For 14 crystals of the NiAs type we collect here the shear modulus, transverse speed of sound, lattice parameter c and mean nearest-neighbour distance, obtained from calculations with PET-MAD-S 1.6 in UPET.

| crystal | shear modulus (GPa) | transverse speed of sound (km/s) | c (Å) | mean nearest-neighbour distance (Å) |
|---|---|---|---|---|
| SiC | 191.47 | 6.92 | 4.76 | 2.03 |
| AlN | 189.37 | 6.83 | 4.86 | 2.03 |
| TaC | 186.46 | 3.70 | 5.51 | 2.28 |
| YN | 89.21 | 3.96 | 5.98 | 2.47 |
| AlP | 42.96 | 3.78 | 5.73 | 2.52 |
| NbP | 112.44 | 4.17 | 6.69 | 2.54 |
| AlCu | 53.41 | 3.07 | 8.07 | 2.57 |
| ZnCu | 51.22 | 2.45 | 8.28 | 2.57 |
| SiGe | 32.68 | 2.63 | 5.98 | 2.61 |
| GaAs | 14.05 | 1.50 | 6.38 | 2.68 |
| GeSn | 8.37 | 1.14 | 6.89 | 2.91 |
| NaBr | 9.86 | 1.77 | 7.47 | 3.01 |
| CdTe | 4.65 | 0.82 | 7.15 | 3.06 |
| ThBi | 26.31 | 1.59 | 7.74 | 3.28 |

Crystals with a larger mean nearest-neighbour distance mostly show a lower shear modulus, even if a few do not follow this pattern. Compare ThBi with GeSn. Although ThBi has the larger mean nearest-neighbour distance (3.28 Å versus 2.91 Å), its shear modulus of 26.31 GPa is higher than that of GeSn, which is 8.37 GPa. For AlCu and AlP, the mean nearest-neighbour distance values are 2.57 Å and 2.52 Å, respectively, so AlCu has the larger mean nearest-neighbour distance. Its shear modulus of 53.41 GPa is nevertheless higher than the 42.96 GPa of AlP, which again goes against the tendency.